In the table, 16 crystals of space group Cmmm that contain oxygen appear with their mean nearest-neighbour distance, density of states near the Fermi level and band gap. Each value was calculated with PBEsol in SIESTA.

```
crystal    mean nearest-neighbour distance (Å)  DOS within 0.2 eV of the Fermi level (states/eV per atom)  band gap (eV)
VFeO4                                    1.871                                                        0.7           0.00
PtSO                                     2.125                                                        0.6           0.00
RuSO                                     2.083                                                        0.6           0.00
VAlSe2O2                                 2.060                                                        0.6           0.00
TiWO4                                    1.969                                                        0.6           0.00
VCoO4                                    1.865                                                        0.5           0.00
TiVO4                                    1.920                                                        0.5           0.00
NbAlSe2O2                                2.125                                                        0.4           0.00
LaWO4                                    2.026                                                        0.4           0.00
RuSiO4                                   1.816                                                        0.4           0.00
AlSbSe2O2                                2.138                                                        0.4           0.00
ScWO4                                    1.973                                                        0.4           0.00
W2Se3O3                                  2.116                                                        0.3           0.00
SrCu2O3                                  2.017                                                        0.3           0.00
WSiO4                                    1.815                                                        0.2           0.00
TaAlSe2O2                                2.152                                                        0.2           0.00
```

- Reading down the column, we found the largest mean nearest-neighbour distance for TaAlSe2O2 (2.152 Å) and the smallest mean nearest-neighbour distance for WSiO4 (1.815 Å).
- We found no clear connection between mean nearest-neighbour distance and density of states near the Fermi level among these crystals.
- With only one element exchanged for its heavier group partner at each step, the mean nearest-neighbour distance went up every time: VAlSe2O2 2.060 Å, NbAlSe2O2 2.125 Å, TaAlSe2O2 2.152 Å.
- A useful comparison was that of RuSiO4 with WSiO4. Their mean nearest-neighbour distances of 1.816 Å and 1.815 Å were almost equal, while their densities of states near the Fermi level of 0.4 states/eV per atom and 0.2 states/eV per atom were not.

Calculations with PBEsol usually give band gaps that are smaller than those found by measurement.